Calculated mean nearest-neighbour distance, maximum zone-centre phonon frequency without LO shift and density of elemental crystals

Calculations with rSCAN in VASP give the mean nearest-neighbour distance, maximum zone-centre phonon frequency without LO shift and density of the 8 elemental crystals listed below.

| crystal | structure | mean nearest-neighbour distance (Å) | max. phonon at Γ, no LO shift (cm⁻¹) | density (g/cm³) |
|---|---|---|---|---|
| Pb | hcp | 3.475 | 55.5 | 11.14 |
| Mg | hcp | 3.162 | 254.3 | 1.80 |
| Cd | hcp | 2.994 | 98.0 | 8.62 |
| Sn | diamond | 2.846 | 188.9 | 5.56 |
| Te | P3_121 | 2.836 | 141.4 | 5.85 |
| Ge | diamond | 2.463 | 297.2 | 5.24 |
| Si | diamond | 2.353 | 518.0 | 2.32 |
| S | P3_121 | 2.059 | 491.2 | 1.96 |

- Of all entries, Pb shows the highest density and Mg the lowest density.
- In general, the density is lower where the maximum zone-centre phonon frequency without LO shift is higher, though not in every case.
- The tendency does not hold for Si and Mg. The maximum zone-centre phonon frequency without LO shift of Si is higher (518.0 cm⁻¹ against 254.3 cm⁻¹), but its density is higher (2.32 g/cm³ against 1.80 g/cm³).